# Films that contain arsenic and their electron affinity, ionisation energy and minimum direct gap

We calculated the electron affinity, ionisation energy and minimum direct gap of 13 films that contain arsenic with PBE, using GPAW 26.7.0, and the results are collected in the table. Before these calculations, the structures had been relaxed with a different method, PBEsol.

| crystal | crystal structure | film | electron affinity (eV) | ionisation energy (eV) | minimum direct gap (eV) |
|---|---|---|---|---|---|
| AlGa4InAs2P4(010) | Cm | 5.9 Å | 5.00 | 5.184 | 0.364 |
| Si15As2N18(0001) | – | 7 Å, As at the surface | 3.93 | 5.131 | 1.271 |
| AlGa2As2P(11-20) | P3m1 | 5.9 Å | 4.94 | 5.238 | 0.541 |
| GaAs(110) | zinc blende | 4.0 Å | 3.47 | 5.082 | 1.875 |
| BAs(110) | zinc blende | 6.8 Å | 4.80 | 5.232 | 1.593 |
| AlGaSbAs(11-20) | P3m1 | 6.2 Å | 4.62 | 5.033 | 0.858 |
| Ga2AsP(11-20) | R3m | 3.9 Å | 3.67 | 5.393 | 1.931 |
| GaTlAsP(11-20) | P3m1 | 8.2 Å | 4.06 | 5.053 | 1.004 |
| Ga3As2P(10-10) | P6_3mc | 6.8 Å | 3.85 | 4.988 | 1.137 |
| Al3Ga2As2P3(010) | Cm | 7.8 Å | 4.24 | 5.443 | 1.466 |
| AlIn2As3(11-20) | P3m1 | 6.3 Å | 4.53 | 4.969 | 0.679 |
| Al2InAs3(11-20) | P3m1 | 6.2 Å | 4.84 | 5.212 | 0.538 |
| AlInAsP(010) | Pm | 10.2 Å | 4.25 | 5.137 | 1.285 |

The minimum direct gap and the electron affinity tend to run against each other. Where the minimum direct gap is larger, the electron affinity is mostly smaller. One exception is BAs(110) compared with GaTlAsP(11-20). Although the minimum direct gap of BAs(110) is larger, at 1.593 eV against 1.004 eV, its electron affinity of 4.80 eV is larger than the 4.06 eV of GaTlAsP(11-20). Among the crystals, 7 contain aluminium. Their mean minimum direct gap is 0.819 eV, whereas that of the others is 1.468 eV.